For 15 crystals that contain mercury, density, formation energy and volume per atom were calculated with r2SCAN using VASP. The results are given below. Unlike the other columns, the mean atomic mass does not come from the calculations but from the formula.

| crystal | structure | density (g/cm³) | mean atomic mass (u) | formation energy (eV/atom) | volume per atom (Å³) |
|---|---|---|---|---|---|
| Ag2HgSnS4 | Ama2 | 5.56 | 83 | -0.302 | 24.77 |
| CdHgO2 | P4/nmm | 10.33 | 86 | -0.747 | 13.87 |
| Ag2HgSnSe2S2 | Cm | 5.96 | 95 | -0.294 | 26.37 |
| Ag2HgSiTeSe3 | Cm | 6.19 | 101 | -0.264 | 27.14 |
| ZnHgSe2 | P-4m2 | 6.77 | 106 | -0.524 | 26.00 |
| Cd4Hg2Se5S | P3m1 | 6.18 | 106 | -0.571 | 28.60 |
| CdHg4S5 | Imm2 | 6.86 | 108 | -0.313 | 26.02 |
| HgS | R3m | 7.38 | 116 | -0.193 | 26.17 |
| LuCuHgAs2 | P3m1 | 8.95 | 118 | -0.561 | 21.84 |
| Hg5SeS4 | I-4m2 | 7.48 | 121 | -0.201 | 26.85 |
| Hg5Se2S3 | R3m | 7.58 | 126 | -0.205 | 27.55 |
| Cd2Hg3Te4Se | Cm | 6.89 | 142 | -0.355 | 34.13 |
| Cd2Hg6Te6SeS | Pm | 7.16 | 144 | -0.288 | 33.42 |
| Hg4Te2SeS | P3m1 | 7.65 | 146 | -0.171 | 31.70 |
| Hg5Te4Se | I-4 | 7.71 | 159 | -0.201 | 34.31 |

Crystals with a higher mean atomic mass tend to have a larger volume per atom as well. Compared with Ag2HgSnSe2S2, LuCuHgAs2 has a higher mean atomic mass (118 u against 95 u) but a smaller volume per atom (21.84 Å³ against 26.37 Å³), contrary to the tendency. The volume per atom ranges from 13.87 Å³ for CdHgO2 to 34.31 Å³ for Hg5Te4Se. The 5 crystals that contain tellurium have a mean volume per atom of 32.14 Å³. For the others the mean is 24.80 Å³.